Data set: crystals of space group Imm2 and their volume per atom and density

Below are 11 crystals of space group Imm2. Their volume per atom and density were computed at the WC level with SIESTA. The calculations do not produce the mean atomic mass. That value is fixed by the composition of each crystal.

```
crystal,volume per atom (Å³),mean atomic mass (u),density (g/cm³)
Zn5TeSeS3,21.3,63,4.92
GaSb2AsP2,26.4,75,4.72
LaLuAl2O6,10.5,46,7.35
ScZr3Si4,17.4,54,5.13
Al3Sb2As4P,26.6,66,4.09
Al3In2As4P,24.7,64,4.30
Al5As4P,22.7,47,3.41
CoCu3,11.1,62,9.32
Ga3Sb2P,26.0,81,5.15
ZrMoP2,16.1,62,6.41
Hf2AlC,15.3,99,10.73
```

Next we compare the volume per atom with the density. Crystals with a larger volume per atom mostly have a lower density. An example against the trend is GaSb2AsP2 compared with Al5As4P. With 26.4 Å³ against 22.7 Å³, GaSb2AsP2 has the larger volume per atom. Its density, however, is higher: 4.72 g/cm³ against 3.41 g/cm³. The density of a crystal is its mean atomic mass divided by its volume per atom. For GaSb2AsP2 the volume per atom is the larger one. Its mean atomic mass, however, is 75 u, compared with 47 u for Al5As4P. This heavier mass makes GaSb2AsP2 the denser of the two. Look at the column for the volume per atom. Its largest entry, 26.6 Å³, is that of Al3Sb2As4P. Its smallest entry, 10.5 Å³, is that of LaLuAl2O6. The mean volume per atom depends on the group. It is 26.3 Å³ for the 3 crystals that contain antimony. It is 17.4 Å³ for those that do not.